**The ionisation energy, surface energy, band gap and electron affinity of films that contain arsenic**

This table collects 9 films that contain arsenic together with their ionisation energy, surface energy, band gap and electron affinity. The values come from calculations with PBE, run in GPAW.

<table>
<tr><th>crystal</th><th>crystal structure</th><th>film</th><th>ionisation energy (eV)</th><th>surface energy (J/m²)</th><th>band gap (eV)</th><th>electron affinity (eV)</th></tr>
<tr><td>AlAs(110)</td><td>zinc blende</td><td>4.1 Å</td><td>5.633</td><td>0.57</td><td>1.944</td><td>3.689</td></tr>
<tr><td>AlGa2AsP2(11-20)</td><td>P3m1</td><td>9.8 Å</td><td>5.322</td><td>0.72</td><td>0.962</td><td>4.360</td></tr>
<tr><td>AlInAs2(11-20)</td><td>R3m</td><td>8.4 Å</td><td>5.166</td><td>0.52</td><td>1.247</td><td>3.919</td></tr>
<tr><td>Al2GaAs3(010)</td><td>Imm2</td><td>12.2 Å</td><td>5.160</td><td>0.73</td><td>1.048</td><td>4.112</td></tr>
<tr><td>Al5AsP4(100)</td><td>I-4</td><td>17.6 Å</td><td>5.137</td><td>1.45</td><td>0.577</td><td>4.559</td></tr>
<tr><td>Al3SbAs2(100)</td><td>I-4m2</td><td>4.2 Å</td><td>5.121</td><td>0.51</td><td>1.438</td><td>3.683</td></tr>
<tr><td>AlBAs2(11-20)</td><td>R3m</td><td>9.2 Å</td><td>4.921</td><td>0.52</td><td>0.433</td><td>4.488</td></tr>
<tr><td>Al2BiAs(11-20)</td><td>P3m1</td><td>6.4 Å</td><td>4.695</td><td>0.40</td><td>0.299</td><td>4.396</td></tr>
<tr><td>Ca2As(100)</td><td>I4/mmm</td><td>4.6 Å</td><td>2.525</td><td>0.41</td><td>0.190</td><td>2.335</td></tr>
</table>

As a general tendency, the ionisation energy is higher where the surface energy is higher. Al5AsP4(100) and AlAs(110) go against this. With 1.45 J/m², Al5AsP4(100) has the higher surface energy (for AlAs(110) it is 0.57 J/m²), but the ionisation energy of Al5AsP4(100), 5.137 eV, is lower than that of AlAs(110), 5.633 eV. The surface energy runs from 0.40 J/m² for Al2BiAs(11-20) up to 1.45 J/m² for Al5AsP4(100).